We look at the maximum atomic spin moments of 6 crystals of space group P3m1. The numbers are calculated, not measured. The method is LDA, and the program is SIESTA. Before these calculations, all structures had been relaxed with PBE+D3(BJ). Note the difference in origin: the mean atomic mass is set by the formula, while the other values are calculated. Keep one limit in mind. Such calculations cannot show that every crystal here can be made. Some have only been described on paper.

| crystal | max. spin moment of an atom (μB) | mean atomic mass (u) |
|---|---|---|
| V2W2TeS7 | 0.59 | 68.5 |
| NbReSe3S | 0.00 | 91.3 |
| VW3SeS7 | 0.34 | 75.5 |
| V2SeS3 | 0.59 | 46.2 |
| VMoTeS3 | 0.44 | 61.8 |
| Re4TeSe3S4 | 0.00 | 103.1 |

A larger maximum atomic spin moment usually means a lower mean atomic mass in this table. The link is a tendency, not an exact one. Compare V2W2TeS7 with VMoTeS3. The maximum atomic spin moment of V2W2TeS7 is larger, 0.59 μB against 0.44 μB. But the mean atomic mass of V2W2TeS7 is higher, 68.5 u against 61.8 u.